Calculated band gaps of crystals that contain iodine

The following table gathers calculated band gaps for 11 crystals that contain iodine. The calculations were performed in GPAW at the HSE06@PBE level. Before these calculations, the structures were relaxed using PBE+D3(BJ). It should be borne in mind that the mean atomic mass follows from the formula rather than from the calculations.

```
crystal    structure  band gap (eV)  mean atomic mass (u)
CdI2          P6_3mc          2.986                   122
PbI2            R-3m          2.824                   154
ZrI4            P2/c          2.824                   120
CdHgI2Br2       Pmm2          2.361                   121
BiSbS2I2      Pmc2_1          2.249                   108
LuTlPI           R3m          2.110                   134
Sb2SeSI2      Pmn2_1          2.094                   101
BiSbSe2I2     Pmc2_1          2.023                   124
SbSI          P2_1/m          2.009                    94
Sb2SeSI2      Pmc2_1          1.943                   101
Zn2PI           P3m1          1.731                    72
```

The extremes of band gap are found in CdI2 (2.986 eV) and Zn2PI (1.731 eV). A larger band gap tends to accompany a higher mean atomic mass in this table. The tendency does not hold for ZrI4 and LuTlPI. Although the band gap of ZrI4 is larger (2.824 eV as against 2.110 eV), its mean atomic mass of 120 u is lower than the 134 u of LuTlPI. Likewise, BiSbS2I2 has a larger band gap than BiSbSe2I2 (2.249 eV and 2.023 eV respectively), but the mean atomic mass of BiSbS2I2, at 108 u, is lower than that of BiSbSe2I2, at 124 u. Although the band gap of LuTlPI, 2.110 eV, is close to that of Sb2SeSI2 (Pmn2_1), 2.094 eV, their mean atomic masses differ markedly, at 134 u and 101 u. Those crystals that contain antimony, 5 in number, average 2.064 eV in band gap, whereas the rest average 2.473 eV.